Computed electron affinity, mean nearest-neighbour distance and band gap of films that contain barium

This table holds calculated electron affinity, mean nearest-neighbour distance and band gap for 8 films that contain barium. The calculations used PBEsol and were run in the unnamed code.

```
crystal           crystal structure    film  electron affinity (eV)  mean nearest-neighbour distance (Å)  band gap (eV)
BaMoO4(001)                  I4_1/a  12.6 Å                    2.98                                1.926           3.92
Ba3IrO6(010)                   C2/m   6.0 Å                    3.07                                2.108           0.20
Ba3ZnN2O(110)                P4/mmm  14.4 Å                    2.15                                2.251           0.28
BaTiS4(001)                    C2/c   8.3 Å                    3.89                                2.308           1.24
BaScIO2(100)                   Cmcm   9.1 Å                    4.05                                2.359           0.32
BaFe2Se3(001)                  Pnma   4.5 Å                    4.55                                2.473           0.21
BaZn2P2(100)                 I4/mmm   7.9 Å                    3.60                                2.517           0.18
Ba2Ag2BiP(11-20)              P-6m2   4.7 Å                    2.79                                2.785           0.62
```

The largest electron affinity in the table belongs to BaFe2Se3(001) (4.55 eV), the smallest to Ba3ZnN2O(110) (2.15 eV). The mean nearest-neighbour distance does not follow the electron affinity in any clear way here.